# Calculation record: distance to the site's neighbours and substitution energy of lead-doped crystals

The table lists the calculated distance to the site's neighbours and substitution energy of 19 lead-doped crystals. All values were obtained with PET-MAD-S 1.6 in UPET 0.3.1.

| crystal | crystal structure | defect | mean distance to neighbours (Å) | substitution energy (eV) |
|---|---|---|---|---|
| BaSrIn2O5 | Cc | Pb-doped, cell of 36 atoms | 2.7763 | 4.13 |
| Bi | R-3m | Pb-doped, cell of 32 atoms | 3.3353 | 0.16 |
| MgSc2Ga2 | P4/mbm | Pb-doped, cell of 30 atoms | 2.9444 | −0.04 |
| AlInSbP | P3m1 | Pb-doped, cell of 36 atoms | 2.7890 | 1.08 |
| In2AsP | R3m | Pb-doped, +3% biaxial strain in the (0001) plane, cell of 28 atoms | 2.7253 | 1.03 |
| GaInSbAs | R3m | Pb-doped, cell of 28 atoms | 2.8111 | 0.89 |
| SiSnC2 | I-42d | Pb-doped, cell of 32 atoms | 2.2619 | 1.68 |
| Ge2Sb2Te5 | Cm | Pb-doped, cell of 36 atoms | 3.1832 | −0.59 |
| AlGa3SbAs3 | Amm2 | Pb-doped, cell of 32 atoms | 2.7409 | 1.69 |
| AuPtSn4 | R-3m | Pb-doped, cell of 24 atoms | 3.1550 | 0.15 |
| Ti2InN | P6_3/mmc | Pb-doped, cell of 32 atoms | 3.0503 | 0.74 |
| Ti4O5 | I4/m | Pb-doped, cell of 36 atoms | 2.4064 | 5.66 |
| HfTa2Nb3N6 | Amm2 | Pb-doped, cell of 24 atoms | 2.4479 | 5.65 |
| NbMoN2 | P6_3/mmc | Pb-doped, cell of 32 atoms | 2.4977 | 5.10 |
| MgAl3B8 | P6/mmm | Pb-doped, cell of 48 atoms | 2.6658 | 4.24 |
| Al2GaInTeSe3 | – | Pb-doped, sheet, cell of 32 atoms | 2.8642 | 1.69 |
| GaIn3N4 | P-43m | Pb-doped, cell of 32 atoms | 2.1999 | 1.61 |
| AlInAsP | Pm | Pb-doped, cell of 24 atoms | 2.6570 | 1.33 |
| Au5Sn | R32 | Pb-doped, cell of 24 atoms | 3.1763 | 0.33 |

- In most cases, a larger distance to the site's neighbours goes with a lower substitution energy.
- The tendency does not hold for Pb-doped MgAl3B8 compared with Pb-doped GaIn3N4. Although the distance to the site's neighbours of Pb-doped MgAl3B8 is larger, at 2.6658 Å against 2.1999 Å, its substitution energy of 4.24 eV is higher than the 1.61 eV of Pb-doped GaIn3N4.
- The distance to the site's neighbours is largest for Pb-doped Bi, at 3.3353 Å, and smallest for Pb-doped GaIn3N4, at 2.1999 Å.

The energies listed are for neutral defects, taking the pure elements as the source and sink of atoms.